Band gaps of crystals that contain zirconium

Calculations with HSEsol in VASP give the band gaps of 11 crystals that contain zirconium, collected in the table below. Before these calculations, the crystal structures had been relaxed with PBEsol. The mean atomic mass is not a result of the calculations. It follows directly from the chemical formula.

```
crystal            structure  mean atomic mass (u)  band gap (eV)
ZrSiO4              I4_1/amd                 30.55            6.5
SrZrO3      cubic perovskite                 45.37            4.8
BaZrO3      cubic perovskite                 55.31            4.6
Ba4ZrO6                 R-3c                 66.96            4.5
BaZrSnPbO6              Pmm2                 65.05            4.5
Sr2ZrTiO6               Amm2                 41.03            4.3
BaSrZrTiO6              Pmm2                 46.00            3.9
Mg2ZrSiO6               Pmm2                 26.39            3.9
PbZrO3      cubic perovskite                 69.28            3.4
ZrSi5Ge6                P3m1                 55.62            0.5
ZrNbO4                    Pc                 41.35            0.0
```

No clear pattern links band gap and mean atomic mass among these crystals. Looking at band gap alone, ZrSiO4 leads with 6.5 eV, and ZrNbO4 trails with 0.0 eV.